For 11 crystals of space group Immm, Poisson's ratio, volume per atom and minimum optical phonon frequency were calculated with MACE-MPA-0 using MACE. The results are tabulated below.

<table>
<tr><th>crystal</th><th>Poisson's ratio</th><th>volume per atom (Å³)</th><th>min. optical phonon at Γ (cm⁻¹)</th></tr>
<tr><td>La3Sn2N3O4</td><td>0.318</td><td>14.8</td><td>-173.82</td></tr>
<tr><td>Y2TaNbO8</td><td>0.311</td><td>13.7</td><td>-171.57</td></tr>
<tr><td>GePb2Se2S</td><td>0.295</td><td>26.9</td><td>-131.51</td></tr>
<tr><td>CdPb2Se2S</td><td>0.306</td><td>27.2</td><td>-66.55</td></tr>
<tr><td>SnPb2TeSe2</td><td>0.299</td><td>31.1</td><td>-35.93</td></tr>
<tr><td>Hf2TeN2</td><td>0.305</td><td>18.9</td><td>28.59</td></tr>
<tr><td>Mn3Ga4</td><td>0.293</td><td>14.4</td><td>41.67</td></tr>
<tr><td>PdRh2</td><td>0.304</td><td>14.5</td><td>124.04</td></tr>
<tr><td>Cu2Ru</td><td>0.366</td><td>12.7</td><td>132.43</td></tr>
<tr><td>ZrTi4N5</td><td>0.262</td><td>10.2</td><td>135.20</td></tr>
<tr><td>Ni2Pd</td><td>0.323</td><td>12.5</td><td>139.28</td></tr>
</table>

Across these crystals, the volume per atom gives no clear indication of the Poisson's ratio. The Poisson's ratio is highest for Cu2Ru, at 0.366, and lowest for ZrTi4N5, at 0.262. Negative frequencies in the table denote imaginary modes, so the structure is not stable in this form.